The table contains 11 crystals that contain hafnium. For each crystal it shows the phonon-limited resistivity at 300 K and elastic constant C33, calculated with PBEsol in the unnamed plane-wave code.

```
crystal            resistivity from phonons at 300 K (μΩ cm)  C33 (GPa)
HfTa3C4 (P4/mmm)                                       19.50     687.39
HfNb2WN4 (P-6m2)                                       41.29     611.17
ZrHfNb2N4 (P-6m2)                                      26.40     600.92
Zr2HfTiN4 (I-4m2)                                      18.66     598.85
HfTiWC3 (P3m1)                                         69.41     535.42
Hf2NbC2N (P3m1)                                        40.84     493.52
ZrHf2C2N (P3m1)                                        10.76     490.77
Hf2TiC3 (P-3m1)                                        14.65     477.07
Hf4CN2 (I4/mmm)                                        31.83     394.56
HfAlCoRh (P4mm)                                        26.06     305.72
HfCu2Si2 (I4/mmm)                                      25.40     254.88
```

In this table, the phonon-limited resistivity at 300 K and the elastic constant C33 show no clear relation. The mean phonon-limited resistivity at 300 K is 18.61 μΩ cm for the 3 crystals that contain zirconium and 33.62 μΩ cm for the crystals that do not. Although ZrHfNb2N4 and HfAlCoRh are almost equal in phonon-limited resistivity at 300 K (26.40 μΩ cm, 26.06 μΩ cm), they differ clearly in elastic constant C33 (600.92 GPa, 305.72 GPa).